Density, volume per atom and minimum optical phonon frequency across crystals of the NiAs type

Here we have 14 crystals of the NiAs type, and the table gives their density, volume per atom and minimum optical phonon frequency as we calculate them with PBEsol in GPAW.

```
crystal	density (g/cm³)	volume per atom (Å³)	min. optical phonon at Γ (cm⁻¹)
CdS	6.012	19.95	60.10
CuBi	10.867	20.82	63.93
PtSn	13.039	19.98	77.39
RhBi	12.490	20.73	102.93
CoTe	9.295	16.66	105.47
IrSn	13.510	19.11	106.02
TaN	15.245	10.62	121.31
MoN	9.355	9.76	134.06
RhSn	9.777	18.82	145.37
NbN	8.557	10.37	177.67
FeAs	7.971	13.62	181.87
TiAs	5.959	17.11	190.31
TiS	4.641	14.30	255.67
VN	6.350	8.49	290.65
```

When the minimum optical phonon frequency goes up, the volume per atom mostly goes down. One exception shows up with TiAs and TaN: TiAs has the higher minimum optical phonon frequency (190.31 cm⁻¹ against 121.31 cm⁻¹), and still its volume per atom is larger, 17.11 Å³ against 10.62 Å³.